Exercise: comparing mean nearest-neighbour distance, density and band gap across crystals that contain tellurium

Let us work through a set of 10 crystals that contain tellurium. Their mean nearest-neighbour distance, density and band gap were calculated with VASP 6.6.1 at the PBE+D4 level and are listed below. The mean atomic mass listed here follows from the formula and does not depend on the calculations.

```
crystal           mean nearest-neighbour distance (Å)  density (g/cm³)  band gap (eV)  mean atomic mass (u)
Sb2Te3 (Pnma)                                    2.91            6.584            0.3                 125.3
Sb2Te3 (R-3m)                                    3.03            6.619            0.0                 125.3
Bi2Te3 (R-3m)                                    3.10            7.915            0.3                 160.2
NaAlTe2 (I4/mcm)                                 2.84            4.552            1.2                  76.3
Ba2TeSe (P4/mmm)                                 3.40            5.081            1.7                 120.3
BaTe (rock salt)                                 3.49            5.196            1.6                 132.5
MgTe (NiAs type)                                 2.95            4.933            0.8                  76.0
Zn2TeSe (P-4m2)                                  2.52            5.511            1.0                  84.3
Hg2TeSe (P-4m2)                                  2.73            7.813            0.0                 151.9
Ba4TeSe3 (Pm-3m)                                 3.35            5.044            1.8                 114.2
```

Splitting the table helps here. The 3 crystals that contain barium average 1.7 eV in band gap, while the rest average 0.5 eV. As a rule, a larger band gap tends to come with a lower density in this table, though not in every case. Compare BaTe and MgTe. BaTe has the larger band gap, 1.6 eV against 0.8 eV. But its density, 5.196 g/cm³, is higher than the 4.933 g/cm³ of MgTe.